Below, the volume per atom, formation energy and Poisson's ratio of 9 crystals of three elements are shown. These values were obtained from rVV10 calculations in VASP. The mean atomic mass is fixed by the formula. It is not obtained from the calculations.

| crystal | volume per atom (Å³) | formation energy (eV/atom) | mean atomic mass (u) | Poisson's ratio |
|---|---|---|---|---|
| B2PN (P-6m2) | 12.6 | 0.087 | 16.65 | 0.3050 |
| WMoSe6 (Amm2) | 25.8 | 0.022 | 94.20 | 0.2536 |
| Ge4Se3S (R3m) | 24.1 | -0.307 | 69.94 | 0.2601 |
| ZrPdS4 (P2/m) | 20.9 | -0.915 | 54.31 | 0.2849 |
| CdNiCl4 (C2/m) | 22.4 | -1.020 | 52.15 | 0.2985 |
| MgAsSe3 (R-3) | 25.6 | -0.471 | 67.23 | 0.2641 |
| Hf2SeS3 (Cm) | 23.5 | -1.597 | 88.69 | 0.2380 |
| AsPTe3 (C2/m) | 28.6 | 0.101 | 97.74 | 0.2577 |
| Si4Se7S (P3m1) | 21.9 | -0.259 | 58.10 | 0.2477 |

At the top of the range in Poisson's ratio stands B2PN, with 0.3050. At the bottom stands Hf2SeS3, with 0.2380. In most cases, a higher mean atomic mass goes with a lower Poisson's ratio. Exceptions may occur.

One exception is Ge4Se3S compared with Si4Se7S: Ge4Se3S has the higher mean atomic mass of the two (69.94 u against 58.10 u), yet its Poisson's ratio is higher (0.2601 against 0.2477). Averaged over the 5 crystals that contain selenium, the Poisson's ratio is 0.2527. Averaged over the others, it is 0.2865.